### Table of static permittivity and maximum zone-centre phonon frequency without LO shift for crystals of space group P3m1 that contain nitrogen

For 10 crystals of space group P3m1 that contain nitrogen we give the static permittivity and maximum zone-centre phonon frequency without LO shift. All values were computed with PBE using VASP.

| crystal | static relative permittivity | max. phonon at Γ, no LO shift (cm⁻¹) |
|---|---|---|
| YScInN3 | 50 | 574 |
| ScAlInN3 | 38 | 646 |
| ScInN2 | 13 | 548 |
| ScGaN2 | 13 | 601 |
| ScAlN2 | 12 | 656 |
| Al3BN4 | 12 | 1085 |
| ScAlGa2N4 | 11 | 741 |
| YAl3Ga2N6 | 11 | 804 |
| ScAl3N4 | 10 | 784 |
| Al3InN4 | 10 | 793 |

Of all the entries, Al3BN4 has the highest maximum zone-centre phonon frequency without LO shift, at 1085 cm⁻¹. The lowest is that of ScInN2, at 548 cm⁻¹. Crystals with a higher static permittivity mostly have a lower maximum zone-centre phonon frequency without LO shift.

The tendency does not hold for Al3BN4 and ScAl3N4. Although Al3BN4 has the higher static permittivity of the two (12, 10), its maximum zone-centre phonon frequency without LO shift of 1085 cm⁻¹ is higher than the 784 cm⁻¹ of ScAl3N4. In the series ScAlN2 656 cm⁻¹, ScGaN2 601 cm⁻¹, ScInN2 548 cm⁻¹, only one element changes, going down a group, and the maximum zone-centre phonon frequency without LO shift falls at each step. The 7 crystals that contain scandium have a mean maximum zone-centre phonon frequency without LO shift of 650 cm⁻¹. The others average 894 cm⁻¹.